### Calculated elastic constant C33, effective electron mass and elastic constant C44 of crystals that contain oxygen

The table lists the elastic constant C33, effective electron mass and elastic constant C44 of 8 crystals that contain oxygen, calculated with LDA in VASP.

| crystal | C33 (GPa) | electron mass (mₑ) | C44 (GPa) |
|---|---|---|---|
| ZnO (wurtzite) | 239 | 0.148 | 37.58 |
| RbKSn2O3 (R-3m) | 58 | 0.225 | 17.41 |
| MgZnO2 (P3m1) | 185 | 0.283 | 44.61 |
| ScInO3 (R3c) | 241 | 0.401 | 75.47 |
| HfGeO4 (I-4m2) | 278 | 0.516 | 44.14 |
| La2ScAlO6 (P4/mmm) | 398 | 0.559 | 88.75 |
| AlCuO2 (R-3m) | 637 | 0.726 | 40.53 |
| ScAlO3 (R32) | 334 | 1.783 | 111.14 |

Among the listed crystals, effective electron mass is largest for ScAlO3 (1.783 mₑ) and smallest for ZnO (0.148 mₑ). In most cases the effective electron mass is larger where the elastic constant C33 is higher. ZnO deviates from this trend: its elastic constant C33 (239 GPa) exceeds that of RbKSn2O3 (58 GPa), yet its effective electron mass (0.148 mₑ) is smaller than that of RbKSn2O3 (0.225 mₑ).